### Calculated electron–phonon coupling constant and formation energy for crystals of three elements

Below are 13 crystals of three elements. For each, the electron–phonon coupling constant and formation energy were calculated with r2SCAN, using the unnamed code.

\begin{tabular}{lrr}
\hline
crystal & electron–phonon coupling λ & formation energy (eV/atom) \\
\hline
Al3NiRu2 (Cmmm) & 0.116 & -0.785 \\
Sc2GeSe (R-3m) & 0.127 & -1.444 \\
TaNb2W5 (I4/mmm) & 0.204 & -0.070 \\
Al3Ni2Ru (P4/mmm) & 0.220 & -0.714 \\
NiPdSi2 (Pmc2\_1) & 0.304 & -0.483 \\
MgAgSn (half-Heusler) & 0.324 & -0.153 \\
Zr3WSi2 (Fmm2) & 0.406 & -0.629 \\
Sc3AlO (Pm-3m) & 0.406 & -1.590 \\
Ti2GaMo (P4/mmm) & 0.420 & -0.426 \\
ZrTa3Si2 (Fmm2) & 0.437 & -0.633 \\
AlCuAg (half-Heusler) & 0.517 & 0.128 \\
TiTa3N2 (P3m1) & 0.523 & -1.089 \\
Ti4BN3 (Pm-3m) & 0.632 & -1.637 \\
\hline
\end{tabular}

Of all entries, Ti4BN3 has the largest electron–phonon coupling constant (0.632). At the other end stands Al3NiRu2, with 0.116. No clear connection between the formation energy and the electron–phonon coupling constant can be seen here. Consider the 3 crystals that contain titanium. Their mean electron–phonon coupling constant is 0.525. The remaining crystals average 0.306.